Calculated density, band gap and mean nearest-neighbour distance for crystals that contain cadmium

For 18 crystals that contain cadmium, the density, band gap and mean nearest-neighbour distance were calculated with r2SCAN using the unnamed code, and the table gives the results. No calculation enters the mean atomic mass, which the formula alone fixes.

| crystal | structure | density (g/cm³) | band gap (eV) | mean nearest-neighbour distance (Å) | mean atomic mass (u) |
|---|---|---|---|---|---|
| BeCd3S4 | I-42m | 4.467 | 2.1 | 2.288 | 59.31 |
| CdZnS2 | Pmn2_1 | 4.505 | 2.0 | 2.383 | 60.48 |
| Zn3CdSeS3 | R3m | 4.627 | 2.0 | 2.386 | 60.46 |
| MgCdS2 | Cm | 3.478 | 2.6 | 2.472 | 50.21 |
| TaGaCd2As4 | Pmm2 | 6.185 | 0.2 | 2.492 | 96.90 |
| CdAu2GeSe4 | I-42m | 7.115 | 0.0 | 2.492 | 111.86 |
| Cd5Se2S3 | R3m | 5.071 | 1.2 | 2.566 | 81.62 |
| Cd3SeS2 | I-4m2 | 5.017 | 1.3 | 2.568 | 80.05 |
| Mg3CdSe4 | P-43m | 3.868 | 2.6 | 2.585 | 62.65 |
| MgZnCd6Hg2Se10 | P1 | 5.790 | 0.8 | 2.591 | 97.75 |
| CdCuAgSiTe4 | I-4 | 5.750 | 0.6 | 2.620 | 102.79 |
| Mg5CdAs4 | P-42m | 3.730 | 0.6 | 2.663 | 53.36 |
| Al2CdTe4 | P-42m | 4.878 | 1.9 | 2.677 | 96.68 |
| MgCd4Te3Se2 | R3m | 5.226 | 0.8 | 2.706 | 101.47 |
| Cd8CuPt3 | Pm-3m | 10.071 | 0.0 | 2.722 | 129.01 |
| SrCd2P2 | P-3m1 | 5.183 | 1.2 | 2.738 | 74.88 |
| Mg2Cd3Te5 | R3m | 4.903 | 1.6 | 2.818 | 102.38 |
| CdPt3 | Cu3Au type | 18.034 | 0.0 | 2.831 | 174.41 |

At 18.034 g/cm³, the density of CdPt3 is the highest in the set, and at 3.478 g/cm³, that of MgCdS2 is the lowest. Crystals with a higher density mostly have a higher mean atomic mass as well.

The tendency fails for TaGaCd2As4 and Mg2Cd3Te5. Although TaGaCd2As4 has the higher density, 6.185 g/cm³ against 4.903 g/cm³, its mean atomic mass of 96.90 u is lower than the 102.38 u of Mg2Cd3Te5. Volume per atom explains why Mg2Cd3Te5 is less dense than TaGaCd2As4. It is 34.67 Å³ for Mg2Cd3Te5 and 26.02 Å³ for TaGaCd2As4. With density defined as mean atomic mass over volume per atom, this outweighs the heavier atoms of Mg2Cd3Te5.